Density and elastic constant C12 for a set of crystals that contain platinum

Here you will find 6 crystals that contain platinum, each with its density and elastic constant C12. None of these values are measured. They come from PBEsol calculations run in VASP.

| crystal | structure | density (g/cm³) | C12 (GPa) |
|---|---|---|---|
| Ba2NiPtO6 | P3m1 | 7.359 | 50.3 |
| Al3Pt | Pm-3n | 7.609 | 115.5 |
| AlPt | P2_13 | 12.785 | 144.8 |
| Al3Ni4Pt | Im-3m | 8.793 | 196.7 |
| Pt2SeO | P4/mmm | 13.455 | 204.3 |
| NbPtRh2 | P4/mmm | 14.076 | 205.6 |

- As a rule, the density is higher where the elastic constant C12 is higher. This is a tendency, not a strict law.
- Al3Ni4Pt and AlPt go against this tendency. Al3Ni4Pt has the higher elastic constant C12 of the two (196.7 GPa against 144.8 GPa), yet its density (8.793 g/cm³) is lower than that of AlPt (12.785 g/cm³).
- The density ranges from 7.359 g/cm³ for Ba2NiPtO6 to 14.076 g/cm³ for NbPtRh2.